### Change in volume per atom, distance to the site's neighbours and substitution energy of point defects in crystals that contain gallium

This table covers 8 point defects in crystals that contain gallium. It shows the change in volume per atom, distance to the site's neighbours and substitution energy of each. The values were computed with r2SCAN, using the unnamed plane-wave code.

| crystal | crystal structure | defect | change in volume (%) | mean distance to neighbours (Å) | substitution energy (eV) |
|---|---|---|---|---|---|
| GaN | zinc blende | P-doped, cell of 54 atoms | 2.45 | 2.19 | 2.447 |
| GaAlP2 | R3m | Ge-doped, cell of 28 atoms | -0.58 | 2.41 | 1.477 |
| GaFeCo2 | Heusler | Al-doped, cell of 32 atoms | -0.07 | 2.45 | -0.564 |
| Mg2GaCuSe4 | I-42m | As-doped, cell of 40 atoms | 0.24 | 2.48 | 2.065 |
| GaSb | zinc blende | Rh-doped, cell of 32 atoms | -0.57 | 2.56 | 1.311 |
| GaCuHg2Se4 | I-4 | Sn-doped, cell of 40 atoms | 1.92 | 2.64 | 1.401 |
| Ga2Mo2C | P6_3/mmc | Al-doped, cell of 40 atoms | -0.06 | 2.89 | 0.013 |
| Ba3Al3Ga2 | P6_3/mmc | La-doped, cell of 32 atoms | -1.78 | 3.54 | -0.585 |

The distance to the site's neighbours mostly falls as the substitution energy grows. A few crystals may break this pattern. An exception: Sn-doped GaCuHg2Se4 has a substitution energy of 1.401 eV, above the -0.564 eV of Al-doped GaFeCo2. Its distance to the site's neighbours, 2.64 Å, is larger than the 2.45 Å of Al-doped GaFeCo2. The substitution energy ranges from -0.585 eV to 2.447 eV. The low end is La-doped Ba3Al3Ga2. The high end is P-doped GaN. Each defect is neutral. Its energy assumes that atoms come from or go to the pure elements.